# Aluminium interstitials in crystals that contain nitrogen and their defect formation energy and maximum gap near the Fermi level

The following table holds calculated defect formation energy and maximum gap near the Fermi level for 6 aluminium interstitials in crystals that contain nitrogen. VASP was used with r2SCAN for all of them.

```
crystal    crystal structure                             defect  defect formation energy (eV)  max. gap near the Fermi level (eV)
AlN                 wurtzite  Al interstitial, cell of 49 atoms                         13.60                                2.17
Al3BN4                Cmc2_1  Al interstitial, cell of 33 atoms                          5.92                                1.50
YAlGa4N6                  Cm  Al interstitial, cell of 37 atoms                          6.92                                1.36
GaAlN2                    Cm  Al interstitial, cell of 37 atoms                          7.71                                1.15
Al2Ga4P5N                 C2  Al interstitial, cell of 37 atoms                          3.39                                0.86
Al2PN                    R3m  Al interstitial, cell of 29 atoms                          2.46                                0.37
```

No crystal in the table has a maximum gap near the Fermi level above that of the Al interstitial in AlN, which is 2.17 eV. No crystal has one below that of the Al interstitial in Al2PN, which is 0.37 eV. Crystals with a larger maximum gap near the Fermi level mostly have a higher defect formation energy as well. Compare the Al interstitial in Al3BN4 with the Al interstitial in GaAlN2. The Al interstitial in Al3BN4 has a maximum gap near the Fermi level of 1.50 eV, the Al interstitial in GaAlN2 one of 1.15 eV. Still, the Al interstitial in Al3BN4 has a lower defect formation energy, with 5.92 eV against 7.71 eV. Each defect is neutral. Its energy assumes that atoms are exchanged with the pure elements.